Computed elastic constant C11, mean nearest-neighbour distance and elastic constant C12 for a set of crystals of four elements

This table collects the calculated elastic constant C11, mean nearest-neighbour distance and elastic constant C12 of 9 crystals of four elements. UPET 0.3.1 serves for all calculations, which use PET-MAD-S 1.6.

| crystal | structure | C11 (GPa) | mean nearest-neighbour distance (Å) | C12 (GPa) |
|---|---|---|---|---|
| CdHgC2N4 | R-3m | 101.74 | 1.520 | 68 |
| ZrSi4GeN8 | R3m | 520.20 | 1.863 | 141 |
| LiCuHBr | R3m | 52.04 | 1.931 | 22 |
| AlBSbN | R3m | 114.54 | 1.994 | 109 |
| B4Sb2AsP | P3m1 | 270.61 | 2.104 | 69 |
| Ga5In3As4N4 | P3m1 | 122.71 | 2.204 | 62 |
| Cs2NaAlCl6 | Fm-3m | 41.41 | 2.652 | 14 |
| Cu2HgPbTe4 | I-42m | 52.52 | 2.662 | 38 |
| NaScAg2As2 | P-62m | 114.41 | 2.748 | 46 |

ZrSi4GeN8 has the highest elastic constant C12 in the table (141 GPa), and Cs2NaAlCl6 has the lowest elastic constant C12 (14 GPa). A higher elastic constant C12 mostly goes with a higher elastic constant C11 in this set. The trend does not hold for CdHgC2N4 and Ga5In3As4N4. Although the elastic constant C12 of CdHgC2N4 is higher (68 GPa against 62 GPa), its elastic constant C11 is lower (101.74 GPa against 122.71 GPa). Averaged over the 4 crystals that contain nitrogen, the elastic constant C12 is 95 GPa. The other crystals give a mean of 38 GPa. Whether all of these crystals can be prepared remains open from such calculations, since some exist only on paper.